Change in volume per atom and distance to the site's neighbours calculated for gold-doped crystals that contain tellurium

We consider 9 gold-doped crystals that contain tellurium. Their change in volume per atom and distance to the site's neighbours were calculated at the PET-OMAD-S level with UPET 0.3.1 and are listed in the table.

| crystal | crystal structure | defect | change in volume (%) | mean distance to neighbours (Å) |
|---|---|---|---|---|
| Pb2TeSe | Pm | Au-doped, cell of 24 atoms | -2.624 | 2.93 |
| Sn4Pb2Te3Se3 | P2/m | Au-doped, cell of 24 atoms | -2.101 | 2.95 |
| GeTe | R3m | Au-doped, −1.5% biaxial strain in the (0001) plane, cell of 32 atoms | -1.109 | 2.92 |
| Mg2HgTe2Se | I-4m2 | Au-doped, cell of 30 atoms | -1.056 | 2.70 |
| Cu2HgSiTe4 | I-42m | Au-doped, cell of 40 atoms | -0.846 | 2.72 |
| Ag2SiTe3 | Cmc2_1 | Au-doped, cell of 36 atoms | -0.188 | 2.72 |
| ZnCu2GeTe4 | I-4 | Au-doped, cell of 40 atoms | 0.197 | 2.67 |
| ZnCu2SiTe4 | I-42m | Au-doped, cell of 32 atoms | 0.275 | 2.69 |
| ZnTe | wurtzite | Au-doped, cell of 36 atoms | 0.370 | 2.68 |

A larger distance to the site's neighbours is mostly accompanied by a smaller change in volume per atom in this set, though not in every case. Compared with Au-doped Mg2HgTe2Se, Au-doped Ag2SiTe3 has a larger distance to the site's neighbours (2.72 Å versus 2.70 Å) but a change in volume per atom that is larger (-0.188 % versus -1.056 %), contrary to the general tendency. The distance to the site's neighbours hardly distinguishes Au-doped Pb2TeSe from Au-doped GeTe, with 2.93 Å and 2.92 Å. Their changes in volume per atom, however, are -2.624 % and -1.109 %. Averaged over the 3 crystals that contain zinc, the distance to the site's neighbours is 2.68 Å. For the remaining crystals, the average is 2.82 Å.